We calculated the density of states near the Fermi level and maximum shift of a host atom for 12 point defects in crystals that contain lead with r2SCAN in the unnamed code. The results are given in the table.

| crystal | crystal structure | defect | DOS within 0.4 eV of the Fermi level (states/eV per atom) | max. shift of a host atom (Å) |
|---|---|---|---|---|
| Ag5SnPbO6 | P312 | Pb interstitial, cell of 27 atoms | 0.12 | 1.49 |
| Ba2ScPbO6 | Fm-3m | Sc-on-Ba antisite, cell of 30 atoms | 0.70 | 0.95 |
| GePb2 | I-4m2 | Ge vacancy, cell of 29 atoms | 0.34 | 0.74 |
| GePb3C2 | P3m1 | Ge vacancy, cell of 23 atoms | 0.24 | 0.71 |
| Ge11Pb | P3m1 | Ge vacancy (site 5 of 11), cell of 47 atoms | 0.14 | 0.41 |
| Ba2RuPbO6 | I4/m | Pb-on-Ba antisite, cell of 30 atoms | 0.14 | 0.39 |
| Ag5Pb2O6 | P-31m | Ag-on-Pb antisite, cell of 26 atoms | 0.15 | 0.37 |
| Li7Pb2 | Cmmm | Li vacancy (site 1 of 6), cell of 35 atoms | 0.18 | 0.34 |
| Ba2CaNb4PbO12 | I4/mmm | Pb-on-Ba antisite, cell of 40 atoms | 0.30 | 0.24 |
| ZrHf2MoPb2 | Immm | Pb-on-Hf antisite, cell of 36 atoms | 0.59 | 0.12 |
| BaNb2PbO6 | P4/mmm | Pb vacancy, cell of 39 atoms | 0.25 | 0.07 |
| SiGe2Pb | P3m1 | Si-on-Ge antisite (next to 1 Pb and 3 Si), cell of 32 atoms | 0.12 | 0.05 |

In this table, the maximum shift of a host atom and the density of states near the Fermi level showed no clear relation to each other.